For 8 crystals of space group P4/mmm, the Fermi velocities were calculated with PW91 in GPAW, and the table gathers the results. These calculations start from structures that had already been relaxed with PBE. The mean atomic mass column is read off the formula, not computed in the runs.

\begin{tabular}{lrr}
\hline
crystal & mean atomic mass (u) & mean Fermi velocity (×10⁵ m/s) \\
\hline
TaIr & 186.58 & 6.281 \\
FePt & 125.46 & 5.058 \\
TiTaRu2 & 107.74 & 3.071 \\
AlTlNi2 & 87.19 & 6.536 \\
AlInNi2 & 64.80 & 6.992 \\
FeNi & 57.27 & 4.646 \\
AlGaNi2 & 53.52 & 6.930 \\
CaLi2Si & 20.51 & 3.671 \\
\hline
\end{tabular}

No clear link between Fermi velocity and mean atomic mass emerges from these rows.